# A survey of net spin moment per atom and formation energy in crystals of space group P2_1

For 12 crystals of space group P2_1 we collect here the net spin moment per atom and formation energy, obtained from calculations with PBEsol in the unnamed code. The mean atomic mass is included for reference. It comes from the formula, not from the calculations.

| crystal | net moment per atom (μB) | mean atomic mass (u) | formation energy (eV/atom) |
|---|---|---|---|
| NbVO4 | 0.33 | 34.6 | -2.5568 |
| CoRuSiGe | 0.22 | 65.2 | -0.4497 |
| Fe2SiGe | 0.45 | 53.1 | -0.3882 |
| NbMnGe2 | 0.50 | 73.3 | -0.2360 |
| FeMoSi2 | 0.07 | 52.0 | -0.4379 |
| HfVO4 | 0.17 | 48.9 | -2.8878 |
| CoRuSi2 | 0.19 | 54.0 | -0.6630 |
| NbMnSi2 | 0.26 | 51.0 | -0.4142 |
| Mn2SiGe | 0.49 | 52.6 | -0.3557 |
| MnReGe2 | 0.45 | 96.6 | -0.0564 |
| MnGaFeAs | 0.75 | 63.9 | -0.1758 |
| NbMnSn2 | 0.67 | 96.3 | 0.0185 |

- On the whole, the formation energy is higher in crystals whose net spin moment per atom is larger, although not in every case.
- Compare NbVO4 with FeMoSi2. Although NbVO4 has the larger net spin moment per atom (0.33 μB versus 0.07 μB), its formation energy of -2.5568 eV/atom is lower than that of FeMoSi2, which is -0.4379 eV/atom.
- In this set, no crystal exceeds MnGaFeAs in net spin moment per atom (0.75 μB), and none falls below FeMoSi2 (0.07 μB).